Effective electron mass and band gap for a set of crystals that contain tellurium

The calculations used SCAN in VASP 6.6.1 and cover 8 crystals that contain tellurium. For each, the table gives the effective electron mass and band gap. Before these calculations, the structures were relaxed with PBE+D3(BJ), which is a different method.

```
crystal	structure	electron mass (mₑ)	band gap (eV)
In4Te2SeS	Pm	0.09	0.52
Ga4Te2SeS	P3m1	0.11	0.45
Ga4Te2SeS	Pm	0.29	0.65
Sc2TeSe2	R3m	0.44	0.43
Al4Te2SeS	P3m1	0.46	1.14
VReTeS3	Pmn2_1	0.51	0.36
ScSbTe2Se	P2_1/m	0.64	0.79
WMoTe2Se2	P-6m2	0.66	0.54
```

Across the table, the band gap spans from 0.36 eV for VReTeS3 up to 1.14 eV for Al4Te2SeS. In this table, the effective electron mass and the band gap show no clear relation.